Calculated mean nearest-neighbour distance and minimum direct gap for crystals that contain sulfur

This table contains calculated values of mean nearest-neighbour distance and minimum direct gap for 17 crystals that contain sulfur. The calculations used r2SCAN and were carried out in VASP 6.6.1.

| crystal | structure | mean nearest-neighbour distance (Å) | minimum direct gap (eV) |
|---|---|---|---|
| ZnGa2S4 | I-4 | 2.2922 | 2.941 |
| GeSnTeS | R3m | 2.7642 | 0.607 |
| Zn4CdSe4S | Imm2 | 2.4249 | 1.753 |
| Mg2SeS | Cm | 2.4792 | 3.592 |
| CsTaS3 | P6_3mc | 2.5928 | 0.680 |
| Sn6Pb2Te2Se5S | Pm | 2.7592 | 1.112 |
| Pb6SeS5 | P2/m | 2.9910 | 0.653 |
| InPS4 | I-4 | 2.1195 | 2.951 |
| Mg2TeS | R-3m | 2.7456 | 1.696 |
| TlAsS2 | R-3m | 2.7394 | 0.684 |
| KGaS2 | I-42d | 2.4994 | 3.155 |
| BPS4 | I-4 | 1.9527 | 2.929 |
| BeAl2P2S | P-6m2 | 2.2387 | 1.353 |
| Na2YS2F | Cmmm | 2.4869 | 2.211 |
| Mg2TeS | R3m | 2.5393 | 2.070 |
| MgS | R3m | 2.4465 | 4.159 |
| Li2HgSnSe3S | Cm | 2.4833 | 1.344 |

Crystals with a larger mean nearest-neighbour distance mostly have a smaller minimum direct gap. Compare KGaS2 (mean nearest-neighbour distance 2.4994 Å, minimum direct gap 3.155 eV) with BeAl2P2S (mean nearest-neighbour distance 2.2387 Å, minimum direct gap 1.353 eV). Here the crystal with the larger mean nearest-neighbour distance has the larger minimum direct gap. Mean nearest-neighbour distance ranges from 1.9527 Å for BPS4 to 2.9910 Å for Pb6SeS5.